### Table of formation energy and density of states near the Fermi level for crystals that contain niobium

For 8 crystals that contain niobium, formation energy and density of states near the Fermi level were calculated with PBEsol using GPAW and are tabulated below. Unlike the other columns, the mean atomic mass is taken from the formula.

| crystal | structure | formation energy (eV/atom) | mean atomic mass (u) | DOS within 0.2 eV of the Fermi level (states/eV per atom) |
|---|---|---|---|---|
| ZrNbSiC | R3m | −0.6367 | 56 | 0.665 |
| Nb2SnPbO6 | P4/mmm | −2.0289 | 61 | 0.410 |
| NbAlCoRh | P4mm | −0.5663 | 70 | 0.657 |
| ZrHfNb2Si4 | Pmmm | −0.4767 | 71 | 0.502 |
| NbSnPb2O6 | I4mm | −1.7279 | 72 | 0.470 |
| TaNbAs2 | R-3m | −0.1555 | 106 | 0.835 |
| TaNbW2 | P4/mmm | −0.0731 | 160 | 0.651 |
| NbRe3 | Cmmm | 0.1081 | 163 | 0.967 |

Of all entries, NbRe3 has the highest formation energy and Nb2SnPbO6 the lowest formation energy, at 0.1081 eV/atom and −2.0289 eV/atom. Crystals with a higher mean atomic mass mostly have a higher formation energy.

The trend does not hold for NbSnPb2O6 and NbAlCoRh. NbSnPb2O6 has the higher mean atomic mass, 72 u against 70 u, but its formation energy is lower, −1.7279 eV/atom against −0.5663 eV/atom. The mean atomic mass hardly separates ZrHfNb2Si4 (71 u) from NbSnPb2O6 (72 u), while the formation energy does, at −0.4767 eV/atom and −1.7279 eV/atom.

The calculations leave open whether every crystal here can be made. Some exist only on paper.